### Maximum atomic spin moments of crystals that contain chromium

With SIESTA, the maximum atomic spin moments were computed at the AM05 level for 7 crystals that contain chromium, which are collected in the following table. Relaxed structures from PBEsol served as input for the calculations reported here. The mean atomic mass listed in the table follows from the formula of each crystal rather than from the computed results.

| crystal | structure | max. spin moment of an atom (μB) | mean atomic mass (u) |
|---|---|---|---|
| MgCr4CoO8 | F-43m | 2.8 | 29.9 |
| NbCrO4 | I-4m2 | 2.7 | 34.8 |
| Ti3CrMo2N6 | P-6 | 0.1 | 39.3 |
| CrCuS2 | R3m | 2.9 | 44.9 |
| TaCrO4 | Pmn2_1 | 2.8 | 49.5 |
| Sr2CrAgO4 | P4/mmm | 3.2 | 49.9 |
| CrCdSeS | R3m | 3.3 | 68.9 |

A tendency is seen for the maximum atomic spin moment to be larger where the mean atomic mass is higher. One deviation is found for Ti3CrMo2N6 and MgCr4CoO8. The mean atomic mass is 39.3 u for Ti3CrMo2N6 and 29.9 u for MgCr4CoO8, while the maximum atomic spin moment is 0.1 μB and 2.8 μB, so the maximum atomic spin moment of Ti3CrMo2N6 is smaller despite its higher mean atomic mass. The maximum atomic spin moment ranges from 0.1 μB for Ti3CrMo2N6 to 3.3 μB for CrCdSeS.